Here we collect the electron affinity and band gap of 7 films with (010) faces that contain selenium. Every value was calculated with r2SCAN, using VASP.

```
crystal          crystal structure    film  electron affinity (eV)  band gap (eV)
Cd4TeSeS2(010)                  Cm   4.3 Å                    3.48            2.7
MgZn2Se3(010)                 Imm2  12.2 Å                    3.79            2.6
MgCd2Te2Se(010)                 Cm  11.2 Å                    3.73            2.1
Cd5Se2S3(010)                   Cm   6.3 Å                    3.98            2.0
Zn5TeSeS3(010)                Imm2   5.9 Å                    3.48            1.8
Pb5Se2S3(010)                 Immm  12.2 Å                    3.06            1.6
Pb3TeSe2(010)                 C2/c  19.8 Å                    4.16            0.6
```

Of all the crystals in the table, Pb3TeSe2(010) has the largest electron affinity at 4.16 eV, while Pb5Se2S3(010) has the smallest electron affinity at 3.06 eV. Sorting by band gap leaves the electron affinity scattered without a clear pattern. The mean electron affinity is 3.50 eV among the 4 crystals that contain sulfur, compared with 3.89 eV among the rest.